## Crystals that contain rubidium: volume per atom and density

The table gives volume per atom and density of 11 crystals that contain rubidium. These are calculated values, obtained with PET-OMat-S in UPET 0.3.1. Mean atomic mass is included for reference. It is derived from the formula alone.

| crystal | structure | volume per atom (Å³) | mean atomic mass (u) | density (g/cm³) |
|---|---|---|---|---|
| Rb6SbPTe8 | Amm2 | 44.885 | 105 | 3.9 |
| Rb3SbBr6 | Fm-3m | 44.682 | 86 | 3.2 |
| RbCl | rock salt | 37.639 | 60 | 2.7 |
| Rb2Cd2I3Cl3 | P-4m2 | 36.724 | 88 | 4.0 |
| Rb2Ca2BrCl5 | Cmmm | 32.947 | 51 | 2.6 |
| Rb2TiCu2S4 | P4_2/mcm | 23.584 | 53 | 3.7 |
| RbYAl8 | C2/m | 21.952 | 39 | 3.0 |
| RbCr5S8 | C2/m | 19.177 | 43 | 3.7 |
| RbGaO2 | Fd-3m | 18.926 | 47 | 4.1 |
| CsRbCd2F6 | Fm-3m | 18.623 | 56 | 5.0 |
| RbV2BiO6 | I-42m | 12.156 | 49 | 6.7 |

- The volume per atom of Rb6SbPTe8 is the largest in the set (44.885 Å³). The volume per atom of RbV2BiO6 is the smallest (12.156 Å³).
- Sorting by volume per atom roughly sorts by mean atomic mass too. A larger volume per atom mostly means a higher mean atomic mass.
- An exception: RbYAl8 has a larger volume per atom than CsRbCd2F6 (21.952 Å³, 18.623 Å³), but a lower mean atomic mass (39 u, 56 u).